For each of 10 crystals of space group R3 that contain oxygen, the table gives band gap and maximum atomic spin moment. The values come from calculations with rSCAN, carried out in VASP. The crystal structures were relaxed beforehand with PBE.

\begin{tabular}{lrr}
\hline
crystal & band gap (eV) & max. spin moment of an atom (μB) \\
\hline
LuFeBi2O6 & 1.91 & 4.09 \\
YFeBi2O6 & 1.90 & 4.09 \\
LaFeBi2O6 & 1.89 & 4.08 \\
ScFeBi2O6 & 1.83 & 4.09 \\
AlFeBi2O6 & 1.73 & 4.09 \\
VAl3O6 & 0.85 & 1.84 \\
Ti2FeCoO6 & 0.00 & 3.82 \\
LaFe2SbO6 & 0.00 & 3.76 \\
Ti2AlRuO6 & 0.00 & 0.50 \\
Sc2AlRuO6 & 0.00 & 0.77 \\
\hline
\end{tabular}

A larger band gap mostly goes with a larger maximum atomic spin moment in this set. The tendency does not hold in every case. Compare LaFeBi2O6 and AlFeBi2O6: the former has the larger band gap (1.89 eV against 1.73 eV), but its maximum atomic spin moment is smaller (4.08 μB against 4.09 μB).